## Calculated distance to the site's neighbours, maximum gap near the Fermi level and change in volume per atom for point defects in crystals that contain niobium

Let's start with the table. It has 7 point defects in crystals that contain niobium, and the distance to the site's neighbours, maximum gap near the Fermi level and change in volume per atom for each come from calculations with r2SCAN in the unnamed plane-wave code.

| crystal | crystal structure | defect | mean distance to neighbours (Å) | max. gap near the Fermi level (eV) | change in volume (%) |
|---|---|---|---|---|---|
| Li3NbS4 | P-43m | 16.7% Ga | 2.71 | 2.11 | 6.3 |
| K2NbSbO6 | Pmm2 | Sr-doped, cell of 40 atoms | 2.78 | 1.08 | 2.1 |
| KLiTaNbO6 | R3 | Ba-doped, cell of 40 atoms | 2.81 | 2.74 | 1.4 |
| TaNbAl2O8 | Pnc2 | Hf-doped, cell of 48 atoms | 2.08 | 3.46 | 1.0 |
| NbGaO4 | C2/m | 16.7% Zn | 2.04 | 3.53 | 0.6 |
| LaYNb2O8 | C2 | 25% Zr | 2.02 | 4.00 | 0.6 |
| ScNbO4 | P2/c | 12.5% V | 1.92 | 2.97 | -1.1 |

The maximum gap near the Fermi level spans from 1.08 eV for Sr-doped K2NbSbO6 up to 4.00 eV for LaYNb2O8 with 25% Zr. A crystal with a larger maximum gap near the Fermi level here usually has a smaller change in volume per atom, though it isn't a strict rule. If you compare NbGaO4 with 16.7% Zn with ScNbO4 with 12.5% V, it goes against the trend. NbGaO4 with 16.7% Zn has the larger maximum gap near the Fermi level (3.53 eV against 2.97 eV), and still its change in volume per atom (0.6 %) is larger than that of ScNbO4 with 12.5% V (-1.1 %).